Computed densities of states near the Fermi level for crystals that contain tellurium

This report covers 6 crystals that contain tellurium. Their densities of states near the Fermi level were obtained from AM05 calculations carried out in Elk 10.4.9 and are given in the following table. The geometries were not relaxed in the present calculations. They had been relaxed earlier with PBEsol. The mean atomic mass is given by the composition and is therefore independent of the calculations reported here.

| crystal | structure | DOS within 0.2 eV of the Fermi level (states/eV per atom) | mean atomic mass (u) |
|---|---|---|---|
| ZnTe | rock salt | 0.49 | 96 |
| NiTe | NiAs type | 0.55 | 93 |
| Zr6TiTe2 | P-62m | 0.81 | 94 |
| ScTe | NiAs type | 0.79 | 86 |
| PdTe | NiAs type | 0.53 | 117 |
| ScInTe2Se | P2/m | 0.48 | 99 |

At the upper end of the range, Zr6TiTe2 reaches a density of states near the Fermi level of 0.81 states/eV per atom. At the lower end stands ScInTe2Se, with 0.48 states/eV per atom. Where the density of states near the Fermi level is higher, the mean atomic mass is usually lower. One departure from the trend concerns Zr6TiTe2 and NiTe. With a density of states near the Fermi level of 0.81 states/eV per atom, Zr6TiTe2 lies above NiTe at 0.55 states/eV per atom, but its mean atomic mass, 94 u, is higher than that of NiTe, 93 u.